The elastic constant C33 and volume per atom of 15 crystals that contain indium are listed in the table below. All values were calculated with PET-MAD-S 1.6 in UPET.

\begin{tabular}{lrrr}
\hline
crystal & structure & C33 (GPa) & volume per atom (Å³) \\
\hline
GaInAs2 & P-4m2 & 88 & 25.57 \\
InPt6Sb & P4/mmm & 228 & 16.43 \\
InH2F & P4/mmm & 256 & 15.03 \\
InAuPdSn & P3m1 & 157 & 21.22 \\
InBAsP & P-4m2 & 175 & 18.93 \\
GaInN2 & P3m1 & 317 & 13.44 \\
Ga2In2As3F3 & R3 & 36 & 22.21 \\
In5TlBi6 & P-4m2 & 28 & 30.77 \\
In2TeS2 & I4\_1md & 32 & 31.76 \\
InBAsN & R3m & 285 & 14.84 \\
Ga2InN3 & P3m1 & 356 & 12.75 \\
Ga4InBi3P2 & R3m & 102 & 28.26 \\
ScInO3 & P6\_3/mmc & 254 & 12.78 \\
AlGa2In2As5 & R3m & 126 & 25.05 \\
AlIn2Sb3 & I-4m2 & 64 & 33.04 \\
\hline
\end{tabular}

- Across the table, a higher elastic constant C33 mostly coincides with a smaller volume per atom.
- One deviation is seen for Ga4InBi3P2 compared with Ga2In2As3F3: the elastic constant C33 is higher for Ga4InBi3P2 (102 GPa) than for Ga2In2As3F3 (36 GPa), whereas the volume per atom of Ga4InBi3P2 (28.26 Å³) is larger than that of Ga2In2As3F3 (22.21 Å³).
- A mean elastic constant C33 of 319 GPa is obtained for the 3 crystals that contain nitrogen, and one of 129 GPa for the rest.
- The elastic constant C33 is highest for Ga2InN3 (356 GPa) and lowest for In5TlBi6 (28 GPa).

Calculations of this kind do not show whether all of these crystals can be made, and some of them exist only on paper.